The volume per atom and density tabulated here were calculated for 16 crystals that contain magnesium. The calculations used PBE and were run in VASP 6.6.1. The mean atomic mass is not a calculated result but follows directly from the chemical formula.

| crystal | structure | volume per atom (Å³) | density (g/cm³) | mean atomic mass (u) |
|---|---|---|---|---|
| Mg2Be | Immm | 18.60 | 1.7 | 19.21 |
| Mg3Be | I4/mmm | 18.76 | 1.8 | 20.48 |
| Mg2O | P4_2nm | 15.81 | 2.3 | 21.54 |
| MgSiN | P4/nmm | 14.75 | 2.5 | 22.13 |
| MgSi3N | Cmmm | 20.02 | 2.0 | 24.51 |
| MgS | wurtzite | 23.05 | 2.0 | 28.18 |
| Mg2CdS3 | P4/mmm | 21.59 | 3.3 | 42.87 |
| MgCdS4 | P6/mmm | 24.26 | 3.0 | 44.16 |
| Mg3Sn2N2 | C2/m | 19.63 | 4.1 | 48.34 |
| Mg3CdSe4 | Pm-3m | 21.90 | 4.8 | 62.65 |
| Mg4I3 | Pm-3m | 36.81 | 3.1 | 68.27 |
| MgIr2H2 | P6/mmm | 10.98 | 12.4 | 82.15 |
| MgNiTe2 | P-3m1 | 22.57 | 6.2 | 84.55 |
| Mg3Cd2Te3 | P-6m2 | 28.20 | 5.0 | 85.07 |
| MgCd2Te3 | Immm | 32.79 | 5.3 | 105.32 |
| EuMg2Bi2 | P-3m1 | 31.65 | 6.5 | 123.71 |

- Crystals with a larger volume per atom tend, on the whole, to have a higher mean atomic mass as well.
- MgSi3N and MgIr2H2 illustrate an exception: the volume per atom of MgSi3N (20.02 Å³) is larger than that of MgIr2H2 (10.98 Å³), but the mean atomic mass of MgSi3N (24.51 u) is lower than that of MgIr2H2 (82.15 u).
- The volume per atom ranges from 10.98 Å³ for MgIr2H2 up to 36.81 Å³ for Mg4I3.
- Among the crystals that contain tellurium, 3 in all, the mean volume per atom comes to 27.85 Å³, whereas the other entries give a mean of 21.37 Å³.